## Films that contain phosphorus: minimum direct gap, electron affinity and mean nearest-neighbour distance

Values of minimum direct gap, electron affinity and mean nearest-neighbour distance for 16 films that contain phosphorus are given below. They were calculated with VASP at the PBEsol level.

| crystal | crystal structure | film | minimum direct gap (eV) | electron affinity (eV) | mean nearest-neighbour distance (Å) |
|---|---|---|---|---|---|
| Ga3AsP2(010) | Imm2 | 11.7 Å | 1.46 | 4.288 | 2.36 |
| AlGa4As4P(100) | I-4m2 | 8.0 Å | 1.26 | 4.151 | 2.41 |
| AlGa2As2P(11-20) | P3m1 | 4.0 Å | 1.85 | 3.768 | 2.35 |
| AlP(110) | – | 10 Å, P at the surface | 1.23 | 4.812 | 2.34 |
| Al3Ga3Sb2As3P(010) | Cm | 6.1 Å | 0.46 | 4.958 | 2.46 |
| Al3AsP2(11-20) | P3m1 | 5.9 Å | 0.39 | 5.213 | 2.36 |
| Ga4InSb4P(010) | Cm | 4.3 Å | 1.22 | 3.879 | 2.51 |
| GaInP2(11-20) | P3m1 | 4.0 Å | 1.89 | 3.843 | 2.34 |
| Ag3PS4(100) | Pmn2_1 | 7.5 Å | 2.12 | 3.623 | 2.19 |
| Al4GaP5(100) | I-4 | 4.3 Å | 0.70 | 5.091 | 2.30 |
| Ga2AsP(110) | – | 8 Å, As at the surface | 1.52 | 4.089 | 2.35 |
| Al5SbAs2P2(010) | Imm2 | 4.0 Å | 1.22 | 3.719 | 2.38 |
| Al3GaP4(010) | Cm | 9.6 Å | 1.83 | 4.044 | 2.33 |
| GaB3P4C8(110) | – | 11 Å, Ga at the surface | 0.93 | 4.663 | 1.68 |
| Ga2InSbP2(11-20) | P3m1 | 6.1 Å | 0.21 | 4.811 | 2.45 |
| In2PN(11-20) | P3m1 | 7.6 Å | 0.68 | 4.605 | 2.21 |

For Ag3PS4(100) the minimum direct gap is 2.12 eV, the largest value here. For Ga2InSbP2(11-20) it is 0.21 eV, the smallest value. In most cases, the crystal with the larger electron affinity has the smaller minimum direct gap. Compare Ga2AsP(110) with Al5SbAs2P2(010). The electron affinity is 4.089 eV for Ga2AsP(110) and 3.719 eV for Al5SbAs2P2(010). The minimum direct gap is 1.52 eV for Ga2AsP(110) and 1.22 eV for Al5SbAs2P2(010), so Ga2AsP(110) has the larger minimum direct gap despite its larger electron affinity. Compare AlP(110) (electron affinity 4.812 eV, minimum direct gap 1.23 eV) with Ga2InSbP2(11-20) (electron affinity 4.811 eV, minimum direct gap 0.21 eV). The electron affinities are close, the minimum direct gaps clearly differ. The mean minimum direct gap is 0.78 eV for crystals that contain antimony, of which there are 4. For the rest it is 1.32 eV.